## Crystals that contain tellurium, longitudinal speed of sound and elastic constant C33

The numbers in this table are calculated, not measured: longitudinal speed of sound and elastic constant C33 for 8 crystals that contain tellurium, from rev-vdW-DF2 runs in CP2K 2026.2.

| crystal | longitudinal speed of sound (km/s) | C33 (GPa) |
|---|---|---|
| Ge2TeS (P4/mmm) | 4.6 | 153.96 |
| Sn5Te4Se (I4/mmm) | 3.6 | 118.22 |
| Pb2TeS (P4/mmm) | 3.3 | 113.21 |
| B2Te5 (I4/m) | 3.3 | 112.79 |
| Hg5Te4Se (I4/mmm) | 2.8 | 77.49 |
| SrAl2Te4 (I422) | 3.3 | 75.86 |
| BaAl2Te4 (I422) | 3.2 | 64.60 |
| Hg2TeSe (R3m) | 2.7 | 63.00 |

On the whole, crystals with a higher longitudinal speed of sound also have a higher elastic constant C33, though not every pair follows this. Not every pair follows it. For SrAl2Te4 the longitudinal speed of sound is 3.3 km/s and for Hg5Te4Se it is 2.8 km/s, but the elastic constant C33 of SrAl2Te4 (75.86 GPa) is lower than that of Hg5Te4Se (77.49 GPa).